For 10 films that contain lead, the mean nearest-neighbour distance and surface energy given below were calculated with PET-OMat-S using UPET 0.3.1.

| crystal | crystal structure | film | mean nearest-neighbour distance (Å) | surface energy (J/m²) |
|---|---|---|---|---|
| Pb5TeSeS3(11-20) | R3m | 4.3 Å | 2.790 | 0.17 |
| Pb2TeS(110) | P4/mmm | 12.6 Å | 2.912 | 0.03 |
| CaAl2SiPb(11-20) | P3m1 | 8.7 Å | 2.666 | 0.54 |
| SiGePbC(11-20) | R3m | 3.8 Å | 2.042 | 0.75 |
| Pb4Se3S(110) | P4/mmm | 12.1 Å | 2.850 | 0.12 |
| Pb5Se4S(110) | I4/mmm | 6.1 Å | 2.799 | 0.10 |
| CdPbSe2(10-10) | P6_3mc | 11.0 Å | 2.736 | 0.12 |
| Pb5SeS4(010) | C2/m | 6.4 Å | 2.745 | 0.51 |
| Si3PbC4(11-20) | P3m1 | 8.1 Å | 1.854 | 0.97 |
| PbS(110) | rock salt | 4.2 Å | 2.730 | 0.18 |

A higher surface energy tends to go with a smaller mean nearest-neighbour distance, although not in every case. One departure from the trend concerns Pb5TeSeS3(11-20) and CdPbSe2(10-10). The surface energy is 0.17 J/m² for Pb5TeSeS3(11-20) and 0.12 J/m² for CdPbSe2(10-10), while the mean nearest-neighbour distance is 2.790 Å and 2.736 Å respectively, so the mean nearest-neighbour distance of Pb5TeSeS3(11-20) is larger. The mean nearest-neighbour distance is largest for Pb2TeS(110), with 2.912 Å, and smallest for Si3PbC4(11-20), with 1.854 Å.